## Point defects in crystals that contain titanium compared by change in volume per atom and distance to the site's neighbours

Take 9 point defects in crystals that contain titanium. Their change in volume per atom and distance to the site's neighbours were worked out with GFN1-xTB in tblite 0.8.0, and that is what the table shows.

```
crystal  crystal structure                                                                defect  change in volume (%)  mean distance to neighbours (Å)
Ti                     fcc                                            Ta-doped, cell of 27 atoms                -3.001                            2.929
Ti2CN                 R-3m                                                              12.5% Mo                -0.281                            2.163
TiN                 I4/mmm  Mo-doped, +2.25% biaxial strain in the (001) plane, cell of 32 atoms                 0.001                            2.266
ZrTi4N5               I4/m                                             O-doped, cell of 30 atoms                 0.465                            2.163
Ti4CN3                Pmmm                                                               16.7% O                 1.209                            2.175
TiC              rock salt                                            Hf-doped, cell of 32 atoms                 1.326                            2.243
Ti4C3                 R-3m                                             P-doped, cell of 28 atoms                 3.892                            2.576
Ti3CN2               P-3m1                                                               12.5% P                 5.567                            2.323
Ti8C5                 R-3m                                            Se-doped, cell of 26 atoms                 5.864                            2.399
```

In this table the distance to the site's neighbours and the change in volume per atom don't show any clear relation to each other.